Listed below are 8 crystals of space group Ima2 that contain sulfur together with their lattice parameter b and mean nearest-neighbour distance. These values were obtained from MACE-MPA-0 calculations in MACE 0.3.16.

| crystal | b (Å) | mean nearest-neighbour distance (Å) |
|---|---|---|
| Sn2TeS3 | 10.8907 | 2.66 |
| Hf2TeS3 | 10.6758 | 2.60 |
| Ge2TeS3 | 10.3925 | 2.48 |
| Mo2TeS3 | 10.1493 | 2.43 |
| TiCrCuS4 | 9.9329 | 2.31 |
| GaBSO2 | 9.2256 | 1.69 |
| MgZn2HgSe2S2 | 8.1957 | 2.45 |
| Zn2SeS | 7.9262 | 2.39 |

Of the crystals in the table, Sn2TeS3 has the largest mean nearest-neighbour distance, at 2.66 Å, and GaBSO2 has the smallest, at 1.69 Å. As a rule, though not without exceptions, the crystals with the larger lattice parameter b are also those with the larger mean nearest-neighbour distance. One exception is TiCrCuS4, compared with MgZn2HgSe2S2. Although the lattice parameter b of TiCrCuS4 is larger (9.9329 Å against 8.1957 Å), its mean nearest-neighbour distance (2.31 Å) is smaller than that of MgZn2HgSe2S2 (2.45 Å).